Band gap, mean nearest-neighbour distance and lattice parameter c of crystals of space group R32

The table below lists the band gap, mean nearest-neighbour distance and lattice parameter c of 9 crystals of space group R32, calculated with WC in GPAW.

| crystal | band gap (eV) | mean nearest-neighbour distance (Å) | c (Å) |
|---|---|---|---|
| TaAl5 | 0.0 | 2.743 | 13.28 |
| Al5Mo | 0.0 | 2.715 | 13.10 |
| Al5W | 0.0 | 2.717 | 13.13 |
| TiAl5 | 0.0 | 2.753 | 13.38 |
| AlGaS3 | 1.3 | 2.388 | 16.48 |
| CaZrS3 | 1.4 | 2.589 | 17.74 |
| CaHfS3 | 1.6 | 2.576 | 17.67 |
| LaYGa2O6 | 3.6 | 2.047 | 13.15 |
| AlGaO3 | 3.8 | 1.915 | 13.29 |

Crystals with a larger band gap mostly have a smaller mean nearest-neighbour distance. CaZrS3 does not fit this tendency. Its band gap is larger than that of AlGaS3 (1.4 eV against 1.3 eV), yet its mean nearest-neighbour distance is larger (2.589 Å against 2.388 Å). Averaged over the 3 crystals that contain gallium, the band gap is 2.9 eV. For the rest it is 0.5 eV.